The following table gives bulk modulus and elastic constant C33 for 16 crystals that contain aluminium. The values were obtained with PET-MAD-S 1.6, as implemented in UPET.

| crystal | bulk modulus (GPa) | C33 (GPa) |
|---|---|---|
| AlInTe2 (R-3m) | 39.96 | 49.5 |
| NaAlSeS (R3m) | 31.00 | 53.2 |
| Al3In2SbAs4 (R3m) | 59.26 | 115.7 |
| Al8Bi4As3P (R3m) | 54.26 | 115.8 |
| Hf2AlCu (Heusler) | 117.87 | 127.3 |
| GaAlAs2 (P3m1) | 67.32 | 146.7 |
| Al5Cu (P-3m1) | 91.08 | 153.7 |
| Ti3Al2W (P4/mmm) | 123.79 | 178.5 |
| Al3SbPN (P3m1) | 79.74 | 188.7 |
| AlIn2N3 (I-4m2) | 159.75 | 222.2 |
| AlCu2Ag (R-3m) | 122.56 | 236.9 |
| InAlN2 (P-4m2) | 173.56 | 247.4 |
| Ti3Al2W3C4 (P-3m1) | 186.81 | 324.0 |
| ScAl5N6 (P3m1) | 183.88 | 326.3 |
| Sc4AlN5 (I4/m) | 208.41 | 400.0 |
| ZrAlN2 (R-3m) | 239.07 | 555.1 |

Of the crystals listed, ZrAlN2 has the highest bulk modulus (239.07 GPa) and NaAlSeS the lowest (31.00 GPa). Crystals with a higher bulk modulus mostly have a higher elastic constant C33 as well.

Hf2AlCu and Al3SbPN run against this tendency. The bulk modulus is 117.87 GPa for Hf2AlCu and 79.74 GPa for Al3SbPN, but the elastic constant C33 of Hf2AlCu, 127.3 GPa, is lower than that of Al3SbPN, 188.7 GPa. A mean bulk modulus of 174.07 GPa is found for the 6 crystals that contain nitrogen, against 89.39 GPa for the remaining ones.